# Computed values for crystals of the CsCl type: elastic constant C44, elastic constant C12 and lattice parameter a

The table lists the elastic constant C44, elastic constant C12 and lattice parameter a of 11 crystals of the CsCl type. The values were calculated with PBEsol in the unnamed code.

```
crystal  C44 (GPa)  C12 (GPa)  a (Å)
GaCo        122.98      177.8  2.840
ZnCu         98.64      132.7  2.910
FeSn         38.37      112.3  3.084
ZnAu         57.35      139.4  3.128
AuPd        100.91      181.2  3.162
HfOs        113.14      143.7  3.225
InPd         56.84      127.0  3.247
LiLu         32.39       26.1  3.581
ThDy         48.57       62.5  3.898
CaLi         12.63       13.4  3.939
SrCa         15.34       13.7  4.497
```

The elastic constant C12 and the lattice parameter a tend to move in opposite directions. A higher elastic constant C12 usually goes with a smaller lattice parameter a. AuPd goes against this tendency when set beside ZnCu. Its elastic constant C12 is higher (181.2 GPa against 132.7 GPa). Its lattice parameter a is larger (3.162 Å against 2.910 Å). Of the crystals in the table, SrCa has the largest lattice parameter a, at 4.497 Å. GaCo has the smallest, at 2.840 Å.